For 13 crystals that contain cadmium, the maximum zone-centre phonon frequency without LO shift, minimum optical phonon frequency and minimum direct gap given here were obtained from WC calculations carried out with SIESTA. The mean atomic mass needs no calculation of the crystal and is obtained from the formula alone.

```json
[
  {"crystal": "Cd2SiO4 (I4/mmm)", "max. phonon at Γ, no LO shift (cm⁻¹)": 817.9, "mean atomic mass (u)": 45.27, "min. optical phonon at Γ (cm⁻¹)": 101.2, "minimum direct gap (eV)": 1.896},
  {"crystal": "SrCdF4 (P4/mmm)", "max. phonon at Γ, no LO shift (cm⁻¹)": 382.4, "mean atomic mass (u)": 46.00, "min. optical phonon at Γ (cm⁻¹)": 112.6, "minimum direct gap (eV)": 4.225},
  {"crystal": "Zn3CdO4 (Amm2)", "max. phonon at Γ, no LO shift (cm⁻¹)": 593.4, "mean atomic mass (u)": 46.57, "min. optical phonon at Γ (cm⁻¹)": 49.1, "minimum direct gap (eV)": 0.395},
  {"crystal": "MgCdS2 (R3m)", "max. phonon at Γ, no LO shift (cm⁻¹)": 332.8, "mean atomic mass (u)": 50.21, "min. optical phonon at Γ (cm⁻¹)": 62.6, "minimum direct gap (eV)": 1.922},
  {"crystal": "Zn3CdSeS3 (P3m1)", "max. phonon at Γ, no LO shift (cm⁻¹)": 335.7, "mean atomic mass (u)": 60.46, "min. optical phonon at Γ (cm⁻¹)": 29.3, "minimum direct gap (eV)": 0.808},
  {"crystal": "CdZnS2 (R3m)", "max. phonon at Γ, no LO shift (cm⁻¹)": 327.6, "mean atomic mass (u)": 60.48, "min. optical phonon at Γ (cm⁻¹)": 50.7, "minimum direct gap (eV)": 1.408},
  {"crystal": "Mg5Cd3Se8 (P222)", "max. phonon at Γ, no LO shift (cm⁻¹)": 328.1, "mean atomic mass (u)": 68.16, "min. optical phonon at Γ (cm⁻¹)": 43.6, "minimum direct gap (eV)": 1.794},
  {"crystal": "HfCdN2 (I4_1/amd)", "max. phonon at Γ, no LO shift (cm⁻¹)": 519.5, "mean atomic mass (u)": 79.73, "min. optical phonon at Γ (cm⁻¹)": -52.7, "minimum direct gap (eV)": 1.672},
  {"crystal": "CaCd2As2 (P-3m1)", "max. phonon at Γ, no LO shift (cm⁻¹)": 192.6, "mean atomic mass (u)": 82.95, "min. optical phonon at Γ (cm⁻¹)": 65.7, "minimum direct gap (eV)": 0.316},
  {"crystal": "ZnCdSe2 (P3m1)", "max. phonon at Γ, no LO shift (cm⁻¹)": 215.6, "mean atomic mass (u)": 83.93, "min. optical phonon at Γ (cm⁻¹)": 31.9, "minimum direct gap (eV)": 0.775},
  {"crystal": "ZnCdTeSe (P3m1)", "max. phonon at Γ, no LO shift (cm⁻¹)": 214.5, "mean atomic mass (u)": 96.09, "min. optical phonon at Γ (cm⁻¹)": 32.8, "minimum direct gap (eV)": 0.741},
  {"crystal": "K4CdBi2 (R-3m)", "max. phonon at Γ, no LO shift (cm⁻¹)": 198.1, "mean atomic mass (u)": 98.11, "min. optical phonon at Γ (cm⁻¹)": 15.9, "minimum direct gap (eV)": 0.536},
  {"crystal": "Cd2HgTe3 (I-4m2)", "max. phonon at Γ, no LO shift (cm⁻¹)": 161.0, "mean atomic mass (u)": 134.70, "min. optical phonon at Γ (cm⁻¹)": 22.8, "minimum direct gap (eV)": 0.337}
]
```

- At one end of the range stands SrCdF4, whose minimum direct gap of 4.225 eV is the largest in the table, and at the other end CaCd2As2, with 0.316 eV.
- The minimum direct gap and the mean atomic mass tend to move in opposite directions: where the minimum direct gap is larger, the mean atomic mass is mostly lower.
- This is not without exceptions. HfCdN2, whose minimum direct gap of 1.672 eV is larger than that of Zn3CdO4 (0.395 eV), has a mean atomic mass of 79.73 u, which is higher than the 46.57 u of Zn3CdO4.

Negative values in the frequency column denote imaginary phonon modes. A structure with such a mode is not stable in the arrangement tabulated.